C-axis product of resistivity and mean free path and density of states near the Fermi level of crystals of space group P6/mmm: calculated values

Listed below are 13 crystals of space group P6/mmm with their c-axis product of resistivity and mean free path and density of states near the Fermi level, calculated in the unnamed code at the r2SCAN level. Unlike the other columns, the mean atomic mass comes directly from the formula.

```
crystal   mean atomic mass (u)  c-axis product of resistivity and mean free path (×10⁻¹⁶ Ω m²)  DOS within 0.2 eV of the Fermi level (states/eV per atom)
W                          184                                                           3.787                                                       1.25
Cu2W                       104                                                           6.954                                                       0.87
SrPd5                      103                                                           7.163                                                       0.87
TaCu2                      103                                                           7.371                                                       0.32
LaGa2                       93                                                          24.643                                                       0.46
Ni3Sn2Sb                    89                                                           8.424                                                       0.65
TaC2                        68                                                           4.447                                                       0.43
Al2Mo                       50                                                           9.968                                                       0.51
SrSi2                       48                                                          30.282                                                       0.55
SrB2                        36                                                          23.574                                                       0.45
AlP2                        30                                                           8.610                                                       0.37
ScC2                        23                                                           5.755                                                       0.33
AlB2                        16                                                           6.742                                                       0.12
```

The table shows no clear relation between the c-axis product of resistivity and mean free path and the mean atomic mass.